This table gives distance to the site's neighbours and gap between filled and empty levels for 16 point defects in crystals that contain oxygen. They were computed in the unnamed plane-wave code at the r2SCAN level.

| crystal | crystal structure | defect | mean distance to neighbours (Å) | gap between filled and empty levels (eV) |
|---|---|---|---|---|
| Ta2O5 | Pmmn | 6.25% Sb | 1.9788 | 2.82 |
| LiNbO3 | R3c | Au-doped, cell of 40 atoms | 2.5513 | 2.59 |
| ZnAl2O4 | spinel | 25% Se | 2.1514 | 2.24 |
| YVO4 | I4_1/a | Se-doped, cell of 24 atoms | 2.2682 | 1.52 |
| Ga2O3 | R-3c | 4.17% N | 2.0326 | 1.44 |
| GaAgO2 | R-3m | Au-doped, cell of 28 atoms | 2.0430 | 1.06 |
| Ge2SnO6 | C2 | Bi-doped, cell of 36 atoms | 2.1093 | 0.68 |
| Ag2O3 | Fdd2 | 8.33% In | 2.1481 | 0.62 |
| LaAlO3 | R-3c | 7.14% Pb | 2.1862 | 0.60 |
| BaCaW2O8 | I-4 | In-doped, cell of 48 atoms | 2.5752 | 0.44 |
| WMoO4 | – | Ru-doped, sheet, cell of 36 atoms | 2.1917 | 0.43 |
| LiLa2FeO6 | R-3 | Rh-doped, cell of 40 atoms | 1.9391 | 0.17 |
| TiO2 | I4/m | Nb-doped, cell of 36 atoms | 1.9003 | 0.00 |
| WO3 | P6/mmm | 11.1% Ag | 1.9610 | 0.00 |
| BaIn2O4 | P2_1/m | Pb-doped, cell of 28 atoms | 2.3456 | 0.00 |
| K6Si2O7 | P2_1/c | Cl-doped, cell of 30 atoms | 2.3571 | 0.00 |

Sorting the crystals by gap between filled and empty levels reveals no clear pattern in the distance to the site's neighbours. The largest distance to the site's neighbours in the table belongs to In-doped BaCaW2O8, at 2.5752 Å, and the smallest to Nb-doped TiO2, at 1.9003 Å.